**Table of calculated Young's modulus, minimum optical phonon frequency and transverse speed of sound for crystals of space group Immm**

The following table summarizes the Young's modulus, minimum optical phonon frequency and transverse speed of sound calculated for 6 crystals of space group Immm, where every calculation used LDA in VASP.

| crystal | Young's modulus (GPa) | min. optical phonon at Γ (cm⁻¹) | transverse speed of sound (km/s) |
|---|---|---|---|
| TaNb2CN2 | 425.80 | 61.84 | 3.9 |
| Mg4HgO5 | 204.02 | −84.44 | 3.6 |
| Mg4CdO5 | 260.70 | 106.62 | 4.6 |
| CaMg4O5 | 280.99 | 154.03 | 5.7 |
| MgAg2 | 76.23 | 112.97 | 1.9 |
| Mg4ZnO5 | 299.01 | 146.37 | 5.2 |

Of all entries, CaMg4O5 shows the highest minimum optical phonon frequency, 154.03 cm⁻¹, and Mg4HgO5 the lowest, −84.44 cm⁻¹. Across the table, the transverse speed of sound generally follows the minimum optical phonon frequency: where the minimum optical phonon frequency is higher, the transverse speed of sound is usually higher too. Not all pairs follow the trend. For MgAg2, the minimum optical phonon frequency is higher than for TaNb2CN2 (112.97 cm⁻¹ against 61.84 cm⁻¹), while the transverse speed of sound of MgAg2 (1.9 km/s) is lower than that of TaNb2CN2 (3.9 km/s).

Imaginary phonon frequencies are reported in the table as negative numbers. Where they occur, the structure is not dynamically stable in the form considered.